### The maximum zone-centre phonon frequency without LO shift, Poisson's ratio and elastic constant C11 of crystals that contain titanium

The table below lists the maximum zone-centre phonon frequency without LO shift, Poisson's ratio and elastic constant C11 of 8 crystals that contain titanium, all calculated with MACE-MPA-0 in MACE.

```
crystal    structure  max. phonon at Γ, no LO shift (cm⁻¹)  Poisson's ratio  C11 (GPa)
Li2TiWO6          R3                                 889.3           0.2516      195.3
Ti3Nb2N5      I4/mmm                                 544.5           0.2997      447.6
Ti2Co3Si4      P-3m1                                 360.2           0.3468      221.8
Ti6GaPb         Pm-3                                 302.6           0.3288      167.3
Ti3Al2Cu2       I4mm                                 278.2           0.2982      181.7
TiAlAg          P3m1                                 255.1           0.3732      136.8
Ti2CuRh       P4/mmm                                 252.9           0.4165      151.7
TiNiWMo        F-43m                                 213.6           0.3665      272.7
```

The Poisson's ratio and the maximum zone-centre phonon frequency without LO shift tend to move in opposite directions: a higher Poisson's ratio mostly goes with a lower maximum zone-centre phonon frequency without LO shift. One case running against this is Ti2Co3Si4, whose Poisson's ratio (0.3468) exceeds that of Ti3Al2Cu2 (0.2982) while its maximum zone-centre phonon frequency without LO shift (360.2 cm⁻¹) is higher than that of Ti3Al2Cu2 (278.2 cm⁻¹). For the maximum zone-centre phonon frequency without LO shift, the extremes are Li2TiWO6 (889.3 cm⁻¹) and TiNiWMo (213.6 cm⁻¹), the former being the highest and the latter the lowest.